## Calculated mean nearest-neighbour distance and density for crystals of four elements

Here you find calculated mean nearest-neighbour distance and density for 16 crystals of four elements. The method is SevenNet-l3i5, and the program is SevenNet. Some of these crystals are known only on paper. These calculations do not tell us which ones can be made.

```
crystal,mean nearest-neighbour distance (Å),density (g/cm³)
CoNiPtRu (Pmmm),2.584,13.426
NiPd3Pt2Si3 (Pm),2.401,11.210
NiPtSiGe (P2_1/m),2.373,10.108
Al4NiRh2Ir (Pmm2),2.564,8.731
Sr2TaSnO6 (C2/m),2.136,6.601
Ba2TiMoO6 (Fm-3m),2.189,6.264
Sr3HfTiO7 (I4mm),2.148,5.863
ZnCu2GeTe4 (I-42m),2.602,5.753
Ti4VCN4 (R3m),2.110,5.395
Sr3Ti2SnO9 (P4/mmm),2.141,5.372
Sc3Ga3In2N8 (Pm),2.026,5.144
Zr6HfMoO16 (I222),2.081,5.089
Cd2Si2Sb3As (C2),2.561,5.053
In4SbAsP2 (R3m),2.638,5.028
Mg3ZnSi2O8 (Pmc2_1),1.773,3.550
Na2Mg2CS (P4mm),2.438,2.125
```

Knowing the mean nearest-neighbour distance of a crystal in this table does not help you guess its density. CoNiPtRu has the highest density in the table, with 13.426 g/cm³. Na2Mg2CS has the lowest density, with 2.125 g/cm³. CoNiPtRu and ZnCu2GeTe4 have almost the same mean nearest-neighbour distance, 2.584 Å and 2.602 Å. Their density differs clearly: 13.426 g/cm³ for CoNiPtRu, 5.753 g/cm³ for ZnCu2GeTe4.